Table of density of states near the Fermi level and distance to the site's neighbours for indium-doped crystals

The following table covers 11 indium-doped crystals. The density of states near the Fermi level and distance to the site's neighbours given there were calculated in the unnamed code with r2SCAN.

| crystal | crystal structure | defect | DOS within 0.4 eV of the Fermi level (states/eV per atom) | mean distance to neighbours (Å) |
|---|---|---|---|---|
| Mg6AlSn | P-6m2 | In-doped, cell of 24 atoms | 0.381 | 3.14 |
| Cu5AgSn2 | Pmm2 | In-doped, cell of 32 atoms | 0.231 | 2.92 |
| CuSn2Sb3 | Cc | In-doped, cell of 36 atoms | 0.173 | 2.84 |
| SrAl2GaSi | P-3m1 | In-doped, cell of 40 atoms | 0.288 | 2.78 |
| ZrHfTi2Si4 | P-1 | In-doped, cell of 32 atoms | 0.363 | 2.77 |
| Si9Sn5 | R3m | In-doped, cell of 42 atoms | 0.085 | 2.61 |
| Si2Ge3Sn | P3m1 | In-doped, cell of 24 atoms | 0.087 | 2.58 |
| Si3GeSn | R3m | In-doped, cell of 30 atoms | 0.078 | 2.55 |
| CaCu2O3 | Pmmn | In-doped, cell of 48 atoms | 0.313 | 2.21 |
| IrO2 | Pa-3 | In-doped, cell of 24 atoms | 0.588 | 2.13 |
| HgReO3 | cubic perovskite | In-doped, cell of 40 atoms | 0.518 | 2.09 |

The density of states near the Fermi level does not follow the distance to the site's neighbours in any clear way here. The 3 crystals that contain oxygen have a mean density of states near the Fermi level of 0.473 states/eV per atom, the others one of 0.211 states/eV per atom. Of the crystals in the table, In-doped IrO2 has the highest density of states near the Fermi level, at 0.588 states/eV per atom, and In-doped Si3GeSn has the lowest density of states near the Fermi level, at 0.078 states/eV per atom.